The table below lists the Young's modulus and mean nearest-neighbour distance of 9 crystals of four elements, calculated with PET-OMAD-S in UPET.

| crystal | structure | Young's modulus (GPa) | mean nearest-neighbour distance (Å) |
|---|---|---|---|
| B6SbP2N3 | P31m | 258.4 | 1.717 |
| Ag2AsPN4 | I-4 | 150.2 | 1.847 |
| Hf3VC2N2 | R3m | 400.6 | 2.189 |
| Zr2Hf2CN3 | Cm | 373.9 | 2.251 |
| AlIn5B2P8 | Pm | 97.9 | 2.252 |
| Zn2CdSe2S | Cm | 63.8 | 2.400 |
| Ga4In2As3P3 | Cm | 89.4 | 2.425 |
| Y4GaPd4Bi | P4/m | 83.8 | 2.813 |
| Cs2Cd2Br5Cl | I4/mmm | 35.8 | 2.921 |

A higher Young's modulus tends to come with a smaller mean nearest-neighbour distance in this table. Hf3VC2N2 does not fit this tendency. Its Young's modulus is higher than that of B6SbP2N3 (400.6 GPa against 258.4 GPa), yet its mean nearest-neighbour distance is larger (2.189 Å against 1.717 Å). The largest mean nearest-neighbour distance belongs to Cs2Cd2Br5Cl, and the smallest to B6SbP2N3.